We calculated the band gap and electron affinity of 13 films that contain magnesium with r2SCAN, using VASP 6.6.1, and collected the results in this table.

| crystal | crystal structure | film | band gap (eV) | electron affinity (eV) |
|---|---|---|---|---|
| MgCdS2(11-20) | R-3m | 15.2 Å | 1.333 | 3.99 |
| MgSe(110) | zinc blende | 12.6 Å | 3.374 | 3.13 |
| MgZn3Cd2S6(10-10) | P31m | 11.7 Å | 2.767 | 3.66 |
| MgTe2(110) | Pa-3 | 5.0 Å | 1.294 | 3.92 |
| MgO(11-20) | wurtzite | 8.3 Å | 3.708 | 2.12 |
| Li2MgZrO4(100) | I-4m2 | 10.5 Å | 3.587 | 1.86 |
| MgZn2O3(010) | Imm2 | 14.5 Å | 2.100 | 4.20 |
| MgZn3CdSe5(100) | Imm2 | 8.2 Å | 2.248 | 3.74 |
| MgZnSe2(110) | I-42d | 6.2 Å | 2.895 | 3.23 |
| MgS2(11-20) | R-3m | 9.8 Å | 1.458 | 3.73 |
| Mg2C(110) | antifluorite | 15.3 Å | 0.940 | 3.16 |
| MgBeSe2(11-20) | P3m1 | 7.8 Å | 3.714 | 2.54 |
| MgZn2Se3(010) | Imm2 | 6.1 Å | 2.700 | 3.69 |

Crystals with a larger electron affinity tend to have a smaller band gap. MgZn3CdSe5(100) doesn't follow this tendency: its electron affinity is larger than that of Mg2C(110) (3.74 eV against 3.16 eV), yet its band gap is larger (2.248 eV against 0.940 eV). On average, the electron affinity is 2.73 eV for the 3 crystals that contain oxygen and 3.48 eV for the rest. MgZn2O3(010) comes out on top for electron affinity with 4.20 eV, while Li2MgZrO4(100) sits at the bottom with 1.86 eV.